## Results for zinc vacancies, defect formation energy and maximum shift of a host atom

The table lists defect formation energy and maximum shift of a host atom for 9 zinc vacancies, all calculated with SevenNet-0 in SevenNet 0.13.0.

| crystal | crystal structure | defect | defect formation energy (eV) | max. shift of a host atom (Å) |
|---|---|---|---|---|
| ZnSe | I-4m2 | Zn vacancy, −1% biaxial strain in the (001) plane, cell of 31 atoms | 0.868 | 0.16 |
| LiZn2Ru | Heusler | Zn vacancy, cell of 31 atoms | 1.897 | 0.34 |
| Zn2SeS | Cm | Zn vacancy (site 1 of 6), cell of 35 atoms | 2.313 | 0.18 |
| ZnAl2Se4 | I-4 | Zn vacancy, cell of 34 atoms | 2.509 | 0.09 |
| MgZnSe2 | P3m1 | Zn vacancy, cell of 35 atoms | 2.668 | 0.07 |
| Zn2Hg2SeS3 | P3m1 | Zn vacancy (site 2 of 2), cell of 31 atoms | 2.904 | 0.23 |
| Zn6Cd2SeS7 | P3m1 | Zn vacancy (site 3 of 6), cell of 47 atoms | 3.299 | 0.13 |
| Zn4SO3 | P-43m | Zn vacancy, cell of 31 atoms | 3.448 | 0.46 |
| Zn3BeO4 | I-42m | Zn vacancy (site 1 of 2), cell of 31 atoms | 4.903 | 0.20 |

Across these crystals, maximum shift of a host atom and defect formation energy do not follow each other in any evident way. The largest maximum shift of a host atom in the table belongs to the Zn vacancy in Zn4SO3 (0.46 Å), the smallest maximum shift of a host atom to the Zn vacancy in MgZnSe2 (0.07 Å).